I used VASP 6.6.1 with mBJ to calculate the minimum direct gaps of 10 crystals that contain tin, and the table lists the results. The geometry of each crystal comes from a prior relaxation with PBEsol. The mean atomic mass in the table is not a result of the calculations but follows from the chemical formula.

\begin{tabular}{lrrr}
\hline
crystal & structure & mean atomic mass (u) & minimum direct gap (eV) \\
\hline
OsSnO & Pmn2\_1 & 108.3 & 0.8 \\
TiSn3Se2S6 & Cm & 62.9 & 0.9 \\
Cd2SnS3 & P-3m1 & 73.3 & 1.6 \\
Ti2GeSnO6 & P4/mmm & 38.3 & 1.8 \\
HfSn3O8 & P-4m2 & 55.2 & 2.8 \\
SiSn3O8 & P2/m & 42.7 & 2.9 \\
Sn2OF5 & C2/m & 43.6 & 3.2 \\
TiSiSn2O8 & I-4m2 & 36.8 & 3.9 \\
Si2GeSnO8 & C2/m & 31.3 & 4.2 \\
Ca6SnO8 & Fm-3m & 32.5 & 5.6 \\
\hline
\end{tabular}

Where one crystal has a larger minimum direct gap than another, its mean atomic mass is in most cases lower. Sn2OF5 does not fit this tendency: its minimum direct gap is larger than that of Ti2GeSnO6 (3.2 eV against 1.8 eV), yet its mean atomic mass is higher (43.6 u against 38.3 u). Among these crystals, the minimum direct gap reaches its maximum of 5.6 eV for Ca6SnO8 and its minimum of 0.8 eV for OsSnO.